## Calculated Poisson's ratio and minimum optical phonon frequency for crystals that contain barium

The table lists the Poisson's ratio and minimum optical phonon frequency of 13 crystals that contain barium, calculated with SevenNet-0+D3(BJ) in SevenNet.

| crystal | structure | Poisson's ratio | min. optical phonon at Γ (cm⁻¹) |
|---|---|---|---|
| Ba2LaNbO6 | C2/m | 0.35 | 61 |
| BaMgAg2P2O8 | P-3m1 | 0.34 | -130 |
| BaLiGaF6 | P-31c | 0.32 | 59 |
| BaZr2O5 | C2/m | 0.31 | 20 |
| Ba2TaAlO6 | Fm-3m | 0.27 | 129 |
| Ba2NbAlO6 | Fm-3m | 0.27 | 127 |
| BaSr2MgGe2O8 | P-3m1 | 0.26 | -93 |
| BaSrZr2O6 | Fm-3m | 0.26 | -140 |
| Ba3Zr2HfO9 | P4/mmm | 0.26 | 65 |
| Ba2ScNbO6 | Fm-3m | 0.26 | 90 |
| Ba3HfSn2O9 | P4/mmm | 0.25 | 72 |
| Ba2TiPbO6 | P4/mmm | 0.24 | -307 |
| Ba2TiPbO6 | Fm-3m | 0.24 | 63 |

- Sorting the table by minimum optical phonon frequency leaves the Poisson's ratio without a clear pattern.
- Ba2TaAlO6 has the highest minimum optical phonon frequency in the table (129 cm⁻¹). The lowest belongs to Ba2TiPbO6 (P4/mmm) (-307 cm⁻¹).
- Crystals that contain niobium, 3 in number, average 93 cm⁻¹ in minimum optical phonon frequency. The remaining ones average -26 cm⁻¹.

In the table of phonon frequencies, a negative value denotes an imaginary frequency. Such a mode shows that the structure is not stable in this form.